# Calculated minimum optical phonon frequency, shear modulus, density and elastic constant C33 for a set of crystals of space group P3m1 that contain tellurium

For 10 crystals of space group P3m1 that contain tellurium, the minimum optical phonon frequency, shear modulus, density and elastic constant C33 were computed with Stillinger-Weber in LAMMPS 22 Jul 2025. The table shows them.

```
crystal      min. optical phonon at Γ (cm⁻¹)  shear modulus (GPa)  density (g/cm³)  C33 (GPa)
ZnCd2Hg3Te6                               20                   17              7.0      69.45
ZnHg2Te2S                                 36                   18              7.3      87.10
Zn3HgTe4                                  32                   19              6.4      74.88
Zn5HgTe6                                  24                   19              6.1      76.96
Zn3Cd2HgTe6                               23                   19              6.2      73.26
Zn5HgTe5Se                                26                   20              6.1      89.75
ZnCdTe2                                   54                   20              5.8      73.91
Zn5CdTe5Se                                29                   22              5.7      90.74
Zn2HgTeSe2                                41                   23              6.5      89.90
Cd3TeS2                                   58                   30              5.3     103.13
```

On the whole, the shear modulus is lower where the density is higher. Compare Zn2HgTeSe2 with Zn5HgTe6: density 6.5 g/cm³ against 6.1 g/cm³, shear modulus 23 GPa against 19 GPa. The density of Zn2HgTeSe2 is higher, and still its shear modulus is higher. The density is highest for ZnHg2Te2S (7.3 g/cm³) and lowest for Cd3TeS2 (5.3 g/cm³).

Whether each of these crystals can actually be made is not something these calculations show. Some are known only on paper.